Calculated band gap, mean nearest-neighbour distance and formation energy of crystals of space group P2_1/c

For 8 crystals of space group P2_1/c we compute the band gap, mean nearest-neighbour distance and formation energy with rVV10 in the unnamed code. The table gives the values.

| crystal | band gap (eV) | mean nearest-neighbour distance (Å) | formation energy (eV/atom) |
|---|---|---|---|
| H3CF | 6.7 | 1.16 | −0.62 |
| H3CCl | 5.1 | 1.24 | −0.33 |
| SiHCl2 | 4.4 | 1.78 | −0.86 |
| H3CBr | 4.0 | 1.27 | −0.27 |
| H3CI | 3.1 | 1.31 | −0.22 |
| GeSnS3 | 1.2 | 2.34 | −0.52 |
| As2TeH4C | 1.1 | 1.62 | 0.50 |
| Ge2SeS | 1.1 | 2.52 | −0.34 |

Sorting by mean nearest-neighbour distance, we find that the band gap mostly falls as the mean nearest-neighbour distance rises. A comparison of SiHCl2 and H3CI runs against this tendency. SiHCl2 has the larger mean nearest-neighbour distance of the two (1.78 Å against 1.31 Å), while its band gap (4.4 eV) is larger than that of H3CI (3.1 eV).